Crystals of space group I2_12_12_1 that contain selenium: lattice parameter a and lattice parameter b

PBEsol calculations in GPAW gave the lattice parameter a and lattice parameter b listed here for 8 crystals of space group I2_12_12_1 that contain selenium.

```json
[
  {"crystal": "GaAgTeSe", "a (Å)": 6.030, "b (Å)": 6.179},
  {"crystal": "GaAuTeSe", "a (Å)": 6.028, "b (Å)": 6.081},
  {"crystal": "GaCuTeSe", "a (Å)": 5.790, "b (Å)": 5.805},
  {"crystal": "GaAgSeS", "a (Å)": 5.693, "b (Å)": 5.878},
  {"crystal": "ZnCdSeS", "a (Å)": 5.684, "b (Å)": 5.693},
  {"crystal": "GaCuSeS", "a (Å)": 5.427, "b (Å)": 5.458},
  {"crystal": "CuBSeS", "a (Å)": 4.989, "b (Å)": 5.213},
  {"crystal": "ZnGeSeC", "a (Å)": 4.919, "b (Å)": 5.102}
]
```

- Crystals with a larger lattice parameter b mostly have a larger lattice parameter a as well.
- Compare GaAgSeS and GaCuTeSe: the lattice parameter b is 5.878 Å against 5.805 Å, so larger for GaAgSeS, but the lattice parameter a of GaAgSeS, 5.693 Å, is smaller than the 5.790 Å of GaCuTeSe.
- Going down the group, the lattice parameter b does not change monotonically: GaCuTeSe 5.805 Å, GaAgTeSe 6.179 Å, GaAuTeSe 6.081 Å.